**Density, mean nearest-neighbour distance and formation energy for a set of crystals that contain nitrogen**

For 7 crystals that contain nitrogen, we collect here the density, mean nearest-neighbour distance and formation energy as obtained from PBEsol calculations carried out in the unnamed plane-wave code. The column for mean atomic mass is derived from the chemical formula rather than from the calculations.

| crystal | structure | density (g/cm³) | mean atomic mass (u) | mean nearest-neighbour distance (Å) | formation energy (eV/atom) |
|---|---|---|---|---|---|
| CsCN | Amm2 | 3.59 | 52.98 | 1.85 | −0.2194 |
| Zr3Hf2N5 | I4/mmm | 10.00 | 70.07 | 2.25 | −1.9107 |
| ScInN2 | P4/nmm | 6.57 | 46.95 | 2.23 | −0.9169 |
| Y6AlGaN8 | C2/m | 5.96 | 46.39 | 2.32 | −1.4624 |
| TiCrN2 | P4/nmm | 5.97 | 31.97 | 2.03 | −1.2207 |
| AlIn2B3N6 | P31m | 5.37 | 31.09 | 1.68 | −0.2826 |
| Lu2BiN | P4/nmm | 11.21 | 143.23 | 2.42 | −1.3010 |

Among these crystals, Lu2BiN has the highest density, at 11.21 g/cm³, while CsCN has the lowest, at 3.59 g/cm³. A larger mean nearest-neighbour distance generally goes along with a higher density in this set. An example of an exception is provided by Y6AlGaN8 and ScInN2. The mean nearest-neighbour distance is larger for Y6AlGaN8 (2.32 Å) than for ScInN2 (2.23 Å), but the density is lower for Y6AlGaN8, at 5.96 g/cm³ against 6.57 g/cm³. A similar mean nearest-neighbour distance does not guarantee a similar density. For Zr3Hf2N5 and ScInN2, the mean nearest-neighbour distances are 2.25 Å and 2.23 Å, while the densities are 10.00 g/cm³ and 6.57 g/cm³.